Table 1 lists the density and lattice parameter a of 6 crystals of space group P2_1/m that contain copper. I calculated all values with PET-OMat-S in UPET.

```
crystal,density (g/cm³),a (Å)
Y2TiCuO6,5.483,5.359
CuAg2Sn,9.245,4.905
CuAg,9.585,6.851
Cu3Ag3Sn2,9.119,5.163
Ti2AlCu,5.019,5.697
Ti4CoNiCu2,6.518,6.171
```

In this table I find no clear relation between the density and the lattice parameter a. At 6.851 Å, the lattice parameter a of CuAg is the largest in the table. The smallest lattice parameter a, 4.905 Å, belongs to CuAg2Sn.